Elastic constant C12, shear modulus and elastic constant C33 of crystals of space group R3m

Using UPET with PET-OMat-S+D3(BJ), we calculated the elastic constant C12, shear modulus and elastic constant C33 of 6 crystals of space group R3m. The table summarises these values.

| crystal | C12 (GPa) | shear modulus (GPa) | C33 (GPa) |
|---|---|---|---|
| Al5As2P3 | 53.21 | 43.8 | 160 |
| Al7Sb3As4 | 40.28 | 32.8 | 125 |
| AlGaSbAs | 36.52 | 32.8 | 117 |
| Ga7Sb3As4 | 35.75 | 32.4 | 116 |
| In7Sb3As4 | 34.49 | 19.3 | 86 |
| LiInTe2 | 24.99 | 9.5 | 36 |

Al5As2P3 has the highest elastic constant C12 of the table, 53.21 GPa. At the other end is LiInTe2, with 24.99 GPa. The ranking by elastic constant C33 matches the ranking by elastic constant C12 exactly for every crystal in this table.